We calculated the minimum optical phonon frequency and elastic constant C11 of 11 crystals that contain indium with MACE-MPA-0. The calculations used MACE. The table gives the results.

| crystal | structure | min. optical phonon at Γ (cm⁻¹) | C11 (GPa) |
|---|---|---|---|
| AlInO3 | R32 | 148.29 | 331.59 |
| Zn2AlInO5 | P6_3/mmc | 36.03 | 219.26 |
| AlInCd2O5 | P6_3/mmc | 21.41 | 168.50 |
| In2NiCu2Au | P3m1 | 57.30 | 165.65 |
| Ga4InSbP4 | R3m | 39.76 | 109.35 |
| ZnInCdPt | P4mm | 55.55 | 88.31 |
| LiInS2 | P3m1 | 59.26 | 63.14 |
| InSiPb | P6_3/mmc | -35.88 | 49.33 |
| InAgSn2 | P-6m2 | 34.59 | 49.12 |
| InBN2 | R3m | 180.18 | 27.76 |
| Ca2NdIn | Heusler | 60.94 | 23.82 |

The minimum optical phonon frequency is highest for InBN2, at 180.18 cm⁻¹, and lowest for InSiPb, at -35.88 cm⁻¹. In this table, minimum optical phonon frequency and elastic constant C11 show no clear relation.

The table lists phonon frequencies. A negative value stands for an imaginary frequency. Such a mode shows that the structure is unstable in this form.